For 14 crystals that contain barium, the table lists density and mean nearest-neighbour distance as calculated at the LDA+U level in VASP 6.6.1. Note on the table: the mean atomic mass is taken from the formula and is not a calculated quantity.

```
crystal           structure  mean atomic mass (u)  density (g/cm³)  mean nearest-neighbour distance (Å)
BaSrMn2O6             P-6m2                 43.08              5.7                                 2.06
BaSrTi2O6            P4/mmm                 41.67              5.7                                 2.12
BaSrZr2O6            P4/mmm                 50.34              5.9                                 2.23
BaMnO3             P6_3/mmc                 48.05              6.0                                 2.08
BaTiO3     cubic perovskite                 46.64              6.2                                 2.15
BaZrO3     cubic perovskite                 55.31              6.4                                 2.25
BaTi2PbO6            P4/mmm                 53.63              7.2                                 2.13
BaSnO3     cubic perovskite                 60.81              7.3                                 2.22
BaZr2PbO6            P4/mmm                 62.30              7.3                                 2.23
Ba2HfTiO6            P4/mmm                 59.70              7.5                                 2.17
BaSrHf2O6            P4/mmm                 67.79              8.2                                 2.21
BaPbO3     cubic perovskite                 78.51              8.3                                 2.32
BaSn2PbO6            P4/mmm                 67.79              8.3                                 2.20
BaHf2PbO6            P4/mmm                 79.75              9.6                                 2.21
```

As a rule, a higher density goes with a higher mean atomic mass in this table, with some exceptions. BaTiO3 and BaSrZr2O6 go against this: BaTiO3 has the higher density of the two (6.2 g/cm³ against 5.9 g/cm³), yet its mean atomic mass is lower (46.64 u against 50.34 u). Although BaSrZr2O6 has heavier atoms than BaTiO3, its density is lower. This follows from the volume per atom, which is 14.060 Å³ for BaSrZr2O6 and 12.517 Å³ for BaTiO3. The larger volume outweighs the larger mass. Taking only the 3 crystals that contain hafnium, the mean density is 8.4 g/cm³, compared with 6.8 g/cm³ for all other entries. Down the group, the density grows steadily: BaSrTi2O6 5.7 g/cm³, BaSrZr2O6 5.9 g/cm³, BaSrHf2O6 8.2 g/cm³.